# Elastic constant C33, estimated Vickers hardness and transverse speed of sound in crystals of space group R3m

For 11 crystals of space group R3m, the elastic constant C33, estimated Vickers hardness and transverse speed of sound given below were calculated with PET-OMAD-S using UPET.

```
crystal     C33 (GPa)  estimated Vickers hardness (GPa)  transverse speed of sound (km/s)
Si7GeC8           504                             25.57                             6.861
B5SbAs2P2         306                             15.32                             4.627
GaBAs2            204                              8.07                             3.167
Ga5As2PN2         196                              6.06                             2.741
InBAs2            179                              4.86                             2.394
Si9Sn             155                              6.13                             3.742
Al4AsP3           151                              6.20                             3.886
Al5As2P3          146                              5.96                             3.670
Ga2In3AsP4        132                              4.91                             2.612
Ga2In2Sb3P         97                              3.17                             1.965
AlIn6Sb7           86                              3.22                             1.967
```

A higher estimated Vickers hardness tends to go with a higher elastic constant C33. Although the estimated Vickers hardness of Al4AsP3 is higher than that of Ga5As2PN2 (6.20 GPa against 6.06 GPa), its elastic constant C33 is lower (151 GPa against 196 GPa). Crystals that contain indium, 4 in number, average an elastic constant C33 of 124 GPa, the others 237 GPa. The highest elastic constant C33, 504 GPa, belongs to Si7GeC8, the lowest, 86 GPa, to AlIn6Sb7.